Bulk modulus and minimum optical phonon frequency for crystals that contain tungsten

Listed: bulk modulus and minimum optical phonon frequency of 11 crystals that contain tungsten. All values were calculated with PET-OMat-S in UPET.

| crystal | structure | bulk modulus (GPa) | min. optical phonon at Γ (cm⁻¹) |
|---|---|---|---|
| ZrTaW2Mo4 | R-3m | 227 | 121 |
| NbReW2 | P4mm | 275 | 121 |
| ZrW5N6 | P-31m | 348 | 113 |
| Ta2Nb2WB5 | R-3m | 250 | 96 |
| TaCo4Ir2W | Amm2 | 268 | 91 |
| Ir7W | Fm-3m | 345 | 89 |
| Hf2TaWN2 | P4mm | 195 | 69 |
| Ta7W | P2/m | 195 | 62 |
| Ni3W4 | Fmm2 | 242 | 44 |
| TiWO5 | Pmm2 | 157 | 36 |
| WMoTeO9 | P2/m | 152 | -335 |

- The bulk modulus ranges from 152 GPa for WMoTeO9 to 348 GPa for ZrW5N6.
- The bulk modulus and the minimum optical phonon frequency tend to increase together.
- Ir7W and ZrTaW2Mo4 run against this. Ir7W has the higher bulk modulus (345 GPa against 227 GPa), but its minimum optical phonon frequency, 89 cm⁻¹, is lower than the 121 cm⁻¹ of ZrTaW2Mo4.

A negative value in the phonon frequency table is to be read as an imaginary frequency. This means the structure is not stable as given.